**Crystals of space group Cm that contain phosphorus: band gap and formation energy**

I ran r2SCAN calculations in GPAW on 6 crystals of space group Cm that contain phosphorus to get their band gap and formation energy. The table gives the results. Mean atomic masses follow from the formulas and are given here only for comparison.

```
crystal,band gap (eV),formation energy (eV/atom),mean atomic mass (u)
Al2In2BP5,1.03,-0.39,45
Nb4AsP3,0.00,-1.03,67
Nb2As3P,0.00,-0.65,74
Nb2W2As3P5,0.00,-0.47,78
Hf5PCN3,0.00,-1.48,98
Ta3NbAs2P2,0.00,-0.86,106
```

As a rule, a larger band gap goes with a higher formation energy in this table. In this set the formation energy is lowest for Hf5PCN3 (−1.48 eV/atom) and highest for Al2In2BP5 (−0.39 eV/atom). Keep in mind that calculations of this kind do not establish that the crystals can be made. Some exist only on paper.